## Mean nearest-neighbour distance and density of crystals that contain tin

This table gives calculated values of mean nearest-neighbour distance and density for 9 crystals that contain tin. The calculations were done with PET-OMat-S in UPET. The mean atomic mass is fixed by the formula alone, so it does not depend on the calculations.

```json
[
  {"crystal": "Hf4ZnSn", "structure": "C2/m", "mean atomic mass (u)": 149.7, "mean nearest-neighbour distance (Å)": 2.9597, "density (g/cm³)": 11.862},
  {"crystal": "Ni3Cu2AgSn2", "structure": "Cmmm", "mean atomic mass (u)": 81.1, "mean nearest-neighbour distance (Å)": 2.6330, "density (g/cm³)": 9.386},
  {"crystal": "AgSn2", "structure": "I4/mmm", "mean atomic mass (u)": 115.1, "mean nearest-neighbour distance (Å)": 3.0665, "density (g/cm³)": 7.857},
  {"crystal": "Ti3SnO8", "structure": "R-3", "mean atomic mass (u)": 32.5, "mean nearest-neighbour distance (Å)": 1.9966, "density (g/cm³)": 5.284},
  {"crystal": "Si7GeSn12", "structure": "Pm", "mean atomic mass (u)": 84.7, "mean nearest-neighbour distance (Å)": 2.6048, "density (g/cm³)": 4.715},
  {"crystal": "Ca2TiSnO6", "structure": "P4/mmm", "mean atomic mass (u)": 34.3, "mean nearest-neighbour distance (Å)": 2.1171, "density (g/cm³)": 4.508},
  {"crystal": "Si10GeSnC8", "structure": "P1", "mean atomic mass (u)": 28.4, "mean nearest-neighbour distance (Å)": 1.8667, "density (g/cm³)": 3.666},
  {"crystal": "SnO2", "structure": "P6_422", "mean atomic mass (u)": 50.2, "mean nearest-neighbour distance (Å)": 1.9502, "density (g/cm³)": 3.603},
  {"crystal": "ZrSnS4", "structure": "I-4m2", "mean atomic mass (u)": 56.4, "mean nearest-neighbour distance (Å)": 2.5661, "density (g/cm³)": 3.528}
]
```

There is a tendency here: the higher the mean atomic mass, the larger the mean nearest-neighbour distance. It does not hold for every pair. Compare Hf4ZnSn with AgSn2. Although Hf4ZnSn has the higher mean atomic mass of the two (149.7 u and 115.1 u), its mean nearest-neighbour distance of 2.9597 Å is smaller than the 3.0665 Å of AgSn2.